### Calculated electron affinity, ionisation energy and minimum direct gap for films with (11-20) faces

The table below holds calculated values of electron affinity, ionisation energy and minimum direct gap for 10 films with (11-20) faces. All of them come from LDA runs in SIESTA. The calculations start from structures already relaxed with PBEsol.

| crystal | crystal structure | film | electron affinity (eV) | ionisation energy (eV) | minimum direct gap (eV) |
|---|---|---|---|---|---|
| InF3(11-20) | R-3c | 13.5 Å | 7.2 | 9.7 | 2.483 |
| MgGeO3(11-20) | R-3 | 7.4 Å | 4.7 | 7.2 | 2.546 |
| Zn2SeS(11-20) | R3m | 3.9 Å | 3.0 | 6.1 | 3.088 |
| Zn2TeS(11-20) | R3m | 4.0 Å | 3.0 | 6.0 | 3.009 |
| TaNbAg2O6(11-20) | R-3 | 10.9 Å | 4.2 | 5.9 | 1.754 |
| Al2GaAs2P(11-20) | P3m1 | 4.0 Å | 3.8 | 5.7 | 2.010 |
| Al2AsP(11-20) | R3m | 9.9 Å | 4.7 | 5.5 | 1.191 |
| ZnSiN2(11-20) | R-3m | 7.1 Å | 4.4 | 4.7 | 0.353 |
| CaAlAs(11-20) | P3m1 | 9.9 Å | 3.3 | 3.6 | 0.614 |
| Cs4CuRhC4(11-20) | P-3m1 | 8.4 Å | 0.9 | 1.7 | 0.859 |

Crystals with a higher ionisation energy mostly have a larger minimum direct gap as well. InF3(11-20) breaks the pattern relative to Zn2SeS(11-20). Its ionisation energy is higher (9.7 eV against 6.1 eV), and still its minimum direct gap is smaller (2.483 eV against 3.088 eV). Compare Zn2TeS(11-20) and TaNbAg2O6(11-20): similar ionisation energies (6.0 eV, 5.9 eV), clearly different minimum direct gaps (3.009 eV, 1.754 eV).